This table holds the density and mean nearest-neighbour distance that I calculated for 13 crystals of three elements. The calculations were done with SevenNet-l3i5 in SevenNet. Unlike the other values, the mean atomic mass follows from the formula alone.

```
crystal	structure	mean atomic mass (u)	density (g/cm³)	mean nearest-neighbour distance (Å)
B4P3N	P6_3mc	18.8	3.0	1.76
Si5GeN8	I-4	23.2	3.8	1.76
Ti3AlO6	R3	26.7	4.4	1.95
YGaN2	P3m1	46.7	5.1	2.04
Zr3HfO8	P1	48.3	6.6	2.10
MgCd3O4	Amm2	53.2	5.6	2.11
Y3ScO6	R3	40.8	4.8	2.18
SrHfO3	R3m	62.8	7.3	2.22
Ti3Co2Si3	Cmcm	43.2	5.3	2.36
Al6Co2Pt	P4/mmm	52.8	5.6	2.46
CoIrW	Imma	145.0	17.5	2.54
Cu3Ag3Sn2	R3m	94.0	9.1	2.75
Ta2RuW	Heusler	161.7	16.2	2.78
```

- On the whole, a higher mean atomic mass goes with a larger mean nearest-neighbour distance in this table.
- This does not hold for MgCd3O4 and Ti3Co2Si3. Although MgCd3O4 has the higher mean atomic mass (53.2 u against 43.2 u), its mean nearest-neighbour distance of 2.11 Å is smaller than that of Ti3Co2Si3, 2.36 Å.
- I also find the tendency broken by YGaN2 and Y3ScO6. The mean atomic mass of YGaN2 is higher, 46.7 u compared with 40.8 u, but its mean nearest-neighbour distance of 2.04 Å is smaller than the 2.18 Å of Y3ScO6.